The table lists gap between filled and empty levels and maximum atomic spin moment for 8 point defects in crystals that contain germanium, calculated with PBEsol in ABINIT 10.8.3.

| crystal | crystal structure | defect | gap between filled and empty levels (eV) | max. spin moment of an atom (μB) |
|---|---|---|---|---|
| HfSi4GeN8 | I-4 | Si vacancy, cell of 27 atoms | 0.000 | 0.692 |
| Si5GeN8 | Pm | C-doped, cell of 28 atoms | 0.254 | 0.522 |
| SiGe3Sn2N8 | C2/m | Ge vacancy (6-fold site), cell of 27 atoms | 0.000 | 0.491 |
| Si3GeO8 | C2/m | 4.17% N | 0.863 | 0.393 |
| Ge2SiN4 | I-42d | Si vacancy, cell of 27 atoms | 0.000 | 0.346 |
| Si3Ge3N8 | C2 | Ge vacancy (site 2 of 2), cell of 27 atoms | 0.000 | 0.339 |
| SiGe2SnO8 | C2 | Al-doped, cell of 24 atoms | 0.117 | 0.270 |
| Mg2SiGeN4 | Pc | Bi-doped, cell of 32 atoms | 0.109 | 0.235 |

Sorting the crystals by gap between filled and empty levels leaves the maximum atomic spin moments without a clear trend.